The table holds 8 crystals that contain silver. It lists their volume per atom and minimum direct gap. VASP was used to compute these with r2SCAN+D3(BJ). The mean atomic mass is a property of the formula. The calculations do not produce it.

| crystal | mean atomic mass (u) | volume per atom (Å³) | minimum direct gap (eV) |
|---|---|---|---|
| AgI (P4/nmm) | 117 | 31.230 | 1.77 |
| NaAgICl (P4/mmm) | 73 | 25.866 | 3.46 |
| LiAg2PS4 (I-42m) | 48 | 20.698 | 2.16 |
| LaAgO2 (R-3m) | 70 | 19.173 | 3.43 |
| LiAgCl2 (R-3m) | 46 | 18.543 | 3.64 |
| AgNO2 (Imm2) | 38 | 12.924 | 1.73 |
| GaAgO2 (R-3m) | 52 | 11.891 | 2.35 |
| AlAgO2 (R-3m) | 42 | 10.870 | 3.34 |

The mean atomic mass does not follow the minimum direct gap in any clear way here. LiAgCl2 has the largest minimum direct gap in the table, at 3.64 eV. AgNO2 has the smallest, at 1.73 eV.